Computed density and shear modulus for crystals that contain oxygen

Each of the 16 crystals that contain oxygen below appears with its density and shear modulus. The values come from calculations with PET-OMAD-S in UPET.

| crystal | density (g/cm³) | shear modulus (GPa) |
|---|---|---|
| RbTcO4 (I4_1/a) | 3.685 | 8.4 |
| Ba2CuIO2 (R-3m) | 5.084 | 13.1 |
| ZnCdO2 (R3m) | 6.305 | 25.5 |
| WSb2O6 (Aea2) | 7.152 | 37.2 |
| ZnCdW2O8 (P2) | 7.930 | 39.3 |
| W2S5O (I4/mmm) | 4.986 | 41.8 |
| CdGeO3 (R-3) | 6.806 | 52.8 |
| Mg2GaIn3O8 (R-3m) | 5.723 | 57.1 |
| Zn3CdO4 (Pm-3m) | 7.232 | 63.8 |
| NbGaO4 (P2/c) | 5.914 | 73.6 |
| HfSnO4 (I4_1md) | 8.121 | 73.9 |
| PbZrO3 (cubic perovskite) | 8.109 | 76.2 |
| Co4CuPt3O8 (R-3m) | 10.582 | 99.3 |
| WMoO6 (R-3m) | 5.691 | 118.9 |
| BeO (wurtzite) | 3.020 | 143.1 |
| MoSiO4 (Cmmm) | 5.590 | 158.8 |

We find no clear connection between the density and the shear modulus among these crystals. The density hardly separates Mg2GaIn3O8 from WMoO6, at 5.723 g/cm³ and 5.691 g/cm³, while the shear modulus does, at 57.1 GPa and 118.9 GPa.